For 16 crystals of three elements, the volumes per atom were calculated with PBEsol using Quantum ESPRESSO, and the results are collected in the table below. The column for mean atomic mass follows from each formula alone and is independent of the calculations.

| crystal | structure | volume per atom (Å³) | mean atomic mass (u) |
|---|---|---|---|
| Mn3CuC | Pm-3m | 10.8 | 48 |
| NaAgO | half-Heusler | 14.6 | 49 |
| Ge2SnO6 | C2 | 14.7 | 40 |
| Mg3Zn2O5 | C2/m | 9.5 | 28 |
| TaGaPt | half-Heusler | 17.9 | 149 |
| TaVN2 | P321 | 10.2 | 65 |
| TiAlNi2 | Heusler | 12.4 | 48 |
| Ga4BiP3 | P-43m | 22.6 | 73 |
| BaNaF3 | cubic perovskite | 14.9 | 43 |
| SrCu2Sb2 | P4/nmm | 21.7 | 92 |
| Ca3CdO4 | Cmmm | 13.4 | 37 |
| Ga4Sb3As | P3m1 | 27.1 | 90 |
| CuSbS2 | R-3m | 18.1 | 62 |
| CrFeB8 | C2/m | 7.2 | 19 |
| Zr3HfGa2 | Fmm2 | 19.5 | 99 |
| CaPtO3 | Cmcm | 11.3 | 57 |

Of the crystals listed, Ga4Sb3As has the largest volume per atom, at 27.1 Å³, and CrFeB8 the smallest volume per atom, at 7.2 Å³. There is a general tendency for the volume per atom to be larger where the mean atomic mass is higher, although the pattern is not strict. An exception is TaVN2 compared with Ge2SnO6: although the mean atomic mass of TaVN2 is higher (65 u against 40 u), its volume per atom is smaller (10.2 Å³ against 14.7 Å³). The comparison of TaGaPt with Ga4BiP3 gives a further counter-example. The mean atomic mass of TaGaPt is higher (149 u versus 73 u), yet its volume per atom is smaller, at 17.9 Å³ as opposed to 22.6 Å³. If the table is divided according to whether the crystals contain gallium, the 4 that do have a mean volume per atom of 21.8 Å³ and the rest 13.2 Å³.